# Table of densities of states near the Fermi level for a set of crystals that contain titanium

For 10 crystals that contain titanium, the densities of states near the Fermi level have been calculated with PBEsol+SOC, using GPAW. The results are collected in the table below. The structures used here were relaxed beforehand with PBEsol. It should be stated that the mean atomic mass follows from the formula alone and is not a calculated quantity.

```json
[
  {"crystal": "HfTiC2", "structure": "P-6m2", "DOS within 0.2 eV of the Fermi level (states/eV per atom)": 0.128, "mean atomic mass (u)": 62.6},
  {"crystal": "ZrTiSi2", "structure": "Pmc2_1", "DOS within 0.2 eV of the Fermi level (states/eV per atom)": 0.291, "mean atomic mass (u)": 48.8},
  {"crystal": "TiPdSi2", "structure": "P2_1/m", "DOS within 0.2 eV of the Fermi level (states/eV per atom)": 0.334, "mean atomic mass (u)": 52.6},
  {"crystal": "BaTiNi2Sb2", "structure": "R3m", "DOS within 0.2 eV of the Fermi level (states/eV per atom)": 0.429, "mean atomic mass (u)": 91.0},
  {"crystal": "HfTiGe2", "structure": "Amm2", "DOS within 0.2 eV of the Fermi level (states/eV per atom)": 0.451, "mean atomic mass (u)": 92.9},
  {"crystal": "TiTaGe2", "structure": "Pmm2", "DOS within 0.2 eV of the Fermi level (states/eV per atom)": 0.461, "mean atomic mass (u)": 93.5},
  {"crystal": "HfTiSi2", "structure": "Cmmm", "DOS within 0.2 eV of the Fermi level (states/eV per atom)": 0.467, "mean atomic mass (u)": 70.6},
  {"crystal": "TiNbVMoSi4", "structure": "Pmm2", "DOS within 0.2 eV of the Fermi level (states/eV per atom)": 0.548, "mean atomic mass (u)": 50.0},
  {"crystal": "TiNi", "structure": "Cmcm", "DOS within 0.2 eV of the Fermi level (states/eV per atom)": 0.664, "mean atomic mass (u)": 53.3},
  {"crystal": "Ti2AlGa", "structure": "Pmmm", "DOS within 0.2 eV of the Fermi level (states/eV per atom)": 0.817, "mean atomic mass (u)": 48.1}
]
```

The data do not show any evident connection between the density of states near the Fermi level and the mean atomic mass. Among all entries, the density of states near the Fermi level is highest for Ti2AlGa, with 0.817 states/eV per atom, and lowest for HfTiC2, with 0.128 states/eV per atom. TiTaGe2 and HfTiSi2 have nearly the same density of states near the Fermi level (0.461 states/eV per atom and 0.467 states/eV per atom) but clearly different values of mean atomic mass (93.5 u and 70.6 u).